We list below the elastic constant C44, elastic constant C33 and Poisson's ratio of 12 crystals that contain scandium. None of these numbers is measured: all come from r2SCAN calculations run in the unnamed code.

```
crystal,C44 (GPa),C33 (GPa),Poisson's ratio
La3ScGe3 (P-6m2),40.45,67.7,0.2874
Y3Sc2InAs6 (P3m1),45.04,143.0,0.2600
Sc2AlCo (P4/mmm),82.50,94.0,0.2599
LuSc2AlO6 (R3),93.44,278.0,0.2998
ScAlO3 (R32),107.96,339.3,0.2810
ScGaO3 (P6_3cm),119.23,324.8,0.2981
Sc2AlN3 (R3),132.69,139.8,0.3151
Sc3AlN4 (R-3m),150.33,491.8,0.2135
Sc2InN3 (P4/mmm),150.42,338.8,0.2231
Sc3AlN4 (P4/mmm),192.30,416.8,0.1887
ScAl2InN4 (P4/mmm),202.23,370.2,0.2154
ScNbB4 (P6/mmm),247.16,434.7,0.1224
```

The elastic constant C33 ranges from 67.7 GPa for La3ScGe3 up to 491.8 GPa for Sc3AlN4 (R-3m). On the whole, the elastic constant C44 is higher where the elastic constant C33 is higher, although this is a tendency and not a strict rule. Sc3AlN4 (R-3m) and ScAl2InN4 go against this. Although Sc3AlN4 (R-3m) has the higher elastic constant C33 of the two (491.8 GPa and 370.2 GPa), its elastic constant C44 of 150.33 GPa is lower than the 202.23 GPa of ScAl2InN4. Compare also LuSc2AlO6 with Sc2AlN3: with 278.0 GPa against 139.8 GPa, the elastic constant C33 of LuSc2AlO6 is higher, and still the elastic constant C44 of LuSc2AlO6 is lower, at 93.44 GPa against 132.69 GPa for Sc2AlN3.